The table lists the volume per atom, effective electron mass and static permittivity of 6 crystals that contain indium, calculated with r2SCAN+D4 in the unnamed code. Mean atomic masses are taken from the formulas, not from the calculations.

```
crystal,structure,volume per atom (Å³),mean atomic mass (u),electron mass (mₑ),static relative permittivity
LiMg2InS4,I-42m,22.524,37.3,0.34,7
MgGaInO4,Imma,11.481,39.0,0.29,10
Be2InCuS4,I-42m,17.423,40.6,0.30,9
KMg2InS4,I-42m,24.657,41.3,0.28,8
MgZnIn4O8,F-43m,12.644,48.4,0.24,10
Mg2InAgS4,I-42m,23.344,49.9,0.24,7
```

For most crystals, the larger the volume per atom, the lower the static permittivity. KMg2InS4 and LiMg2InS4 go against this. KMg2InS4 has the larger volume per atom (24.657 Å³ against 22.524 Å³), yet its static permittivity, 8, is higher than that of LiMg2InS4, 7. The calculations say nothing about whether all of these crystals can be prepared. A number of them are purely hypothetical so far.